Computed band gaps of selected crystals of space group Pc

The calculations used WC as implemented in GPAW 26.7.0. They were carried out for 8 crystals of space group Pc. The table gives the resulting band gaps. The geometries come from a prior relaxation with PBEsol. The mean atomic mass depends only on the formula. It is not an output of the calculations.

```
crystal,band gap (eV),mean atomic mass (u)
Mg2SiGeN4,3.426,25.67
Li2Ga2S3O,2.896,33.19
HfTiSe4,0.000,90.37
ZnPdP4,0.452,49.28
Li2Ga2SO3,3.011,29.17
Si6GeSn4C,0.000,60.67
Mg2SiSnN4,2.293,31.43
HfWN2O2,0.827,70.39
```

The mean atomic mass and the band gap tend to move in opposite directions. This holds for most entries. An exception appears with Li2Ga2S3O and Mg2SiSnN4. With 33.19 u, Li2Ga2S3O has the higher mean atomic mass, while Mg2SiSnN4 has 31.43 u. The band gap of Li2Ga2S3O, 2.896 eV, is larger than the 2.293 eV of Mg2SiSnN4.